## Summary: density and volume per atom of crystals of three elements

I calculated the density and volume per atom of 9 crystals of three elements with PBE, using the unnamed plane-wave code, and the values are collected below.

```
crystal,structure,density (g/cm³),volume per atom (Å³)
CdHgS2,P-4m2,5.9,26.4
ScGa5S,P4mm,3.9,25.9
RbMgH2,P6_3/mmc,2.3,19.9
VCuSi3,cubic perovskite,3.7,17.7
LaLu2N3,P6/mmm,9.4,15.7
NaTa3O2,P6/mmm,11.1,14.8
Ni2HgP2,I4/mmm,8.6,14.7
SiB5C,P6/mmm,2.0,11.4
CaLiF3,P4/mbm,3.1,11.1
```

- At the top of the range in density is NaTa3O2 with 11.1 g/cm³, at the bottom SiB5C with 2.0 g/cm³.
- There is no clear pattern connecting the density with the volume per atom in these data.
- Density is the mean atomic mass divided by the volume per atom. With the mass in u and the volume in Å³, multiplying by 1.6605 gives g/cm³.